## Calculated ionisation energy and electron affinity of sheets that contain germanium

The table lists the ionisation energy and electron affinity of 15 sheets that contain germanium, calculated with MS2 in GPAW. Geometries were taken from a preceding PBE relaxation.

| crystal | ionisation energy (eV) | electron affinity (eV) |
|---|---|---|
| GeSnS4 | 6.84 | 5.5 |
| GeBrN | 6.62 | 4.9 |
| SiGeSe2S2 | 6.18 | 5.8 |
| GeSnSe2S2 | 6.10 | 5.6 |
| GeSnSe4 | 6.03 | 5.6 |
| GeBiSbS4 | 6.01 | 4.9 |
| GeBiSbSe4 | 5.67 | 4.8 |
| CrMoGe2Te6 | 5.24 | 4.9 |
| GeS | 5.18 | 3.3 |
| CrGeTe3 | 5.17 | 4.7 |
| GeBiSbTe4 | 5.17 | 4.2 |
| Ge4SeS3 | 4.96 | 3.3 |
| Ge2SeS | 4.80 | 3.4 |
| Ge4Se3S | 4.70 | 3.4 |
| GeSe | 4.62 | 3.4 |

In most cases the ionisation energy is higher where the electron affinity is larger. For GeSnSe4 and GeBrN the trend does not hold: GeSnSe4 has the larger electron affinity (5.6 eV, 4.9 eV for GeBrN), and its ionisation energy of 6.03 eV is lower than the 6.62 eV of GeBrN. The 3 crystals that contain tin have a mean ionisation energy of 6.32 eV, against 5.36 eV for the remainder.